The table below covers 15 films with (010) faces. For each one it gives the work function and mean nearest-neighbour distance as I computed them with PBEsol in VASP 6.6.1.

```
crystal          crystal structure                    film  work function (eV)  mean nearest-neighbour distance (Å)
In2SbAs(010)                    Cm                   5.7 Å                 4.4                                2.848
W3Mo2Si10(010)                Fmmm                   7.8 Å                 4.5                                2.532
InAgBi(010)                   Imm2                   6.3 Å                 4.0                                2.990
In4AuPdSb4(010)               C222                  11.8 Å                 4.2                                2.801
Fe3Ni2(010)                   Fmmm                   5.6 Å                 4.9                                2.395
VW2CN2(010)                   Amm2                   7.1 Å                 4.6                                2.066
AgAu(010)                     Pmmn                   8.1 Å                 4.7                                2.836
Ni3Pd(010)                  P2_1/m                   3.6 Å                 5.1                                2.373
CoNi3Si2(010)               P2_1/m                   5.5 Å                 5.0                                2.278
PdPtSi2(010)                Pmn2_1                   5.5 Å                 5.1                                2.396
V3Mo3S2O10(010)                  –  10 Å, S at the surface                 5.1                                1.951
Ni2SiGe(010)                P2_1/m                   8.4 Å                 4.8                                2.264
TaNbAsP(010)                    Pc                   4.8 Å                 4.7                                2.513
ScNbGa2Sb2(010)               Amm2                   7.9 Å                 4.3                                2.772
CoAs(010)                     Pnma                   5.1 Å                 4.9                                2.235
```

I get a mean work function of 4.2 eV for the 3 crystals that contain indium and 4.8 eV for all others. The mean nearest-neighbour distance and the work function run against each other fairly well: a larger mean nearest-neighbour distance mostly means a smaller work function, with some exceptions.

I'd point to PdPtSi2(010) and VW2CN2(010) as one exception. The mean nearest-neighbour distance is 2.396 Å for PdPtSi2(010) and 2.066 Å for VW2CN2(010), while the work function is 5.1 eV for PdPtSi2(010) and 4.6 eV for VW2CN2(010), so the work function of PdPtSi2(010) is larger despite its larger mean nearest-neighbour distance. A further case is Ni3Pd(010) against CoAs(010). Although Ni3Pd(010) has the larger mean nearest-neighbour distance (2.373 Å vs. 2.235 Å), the work function of Ni3Pd(010) is larger than that of CoAs(010), 5.1 eV vs. 4.9 eV.